**Calculated mean nearest-neighbour distance and surface energy for films with (010) faces**

Below are the mean nearest-neighbour distance and surface energy of 9 films with (010) faces. The calculations used SevenNet-0 as implemented in SevenNet 0.13.0.

```
crystal          crystal structure    film  mean nearest-neighbour distance (Å)  surface energy (J/m²)
W2Si3Ge(010)                  Cmmm   7.9 Å                                2.594                  0.892
AlGa2SbAs2(010)                 Cm   4.2 Å                                2.479                  0.384
Al4SbAs2P(010)                  Cm   6.1 Å                                2.412                  0.566
FeSiGe(010)                   Ima2   8.5 Å                                2.345                  1.017
YSc2N3(010)                   Immm   4.7 Å                                2.194                  1.029
ZrHfN2(010)                   C2/m   6.3 Å                                2.165                  2.017
TiNbO4(010)                   Cmmm  13.6 Å                                1.962                  0.532
TaGaO4(010)                 Pmc2_1  15.0 Å                                1.954                  0.306
SiGeO4(010)                   Cmmm   9.2 Å                                1.816                  1.022
```

The surface energy is highest for ZrHfN2(010), at 2.017 J/m², and lowest for TaGaO4(010), at 0.306 J/m². The mean nearest-neighbour distance does not follow the surface energy in any clear way here. With a surface energy of 1.017 J/m² for FeSiGe(010) and 1.022 J/m² for SiGeO4(010), the two are close, yet their mean nearest-neighbour distances differ: 2.345 Å against 1.816 Å.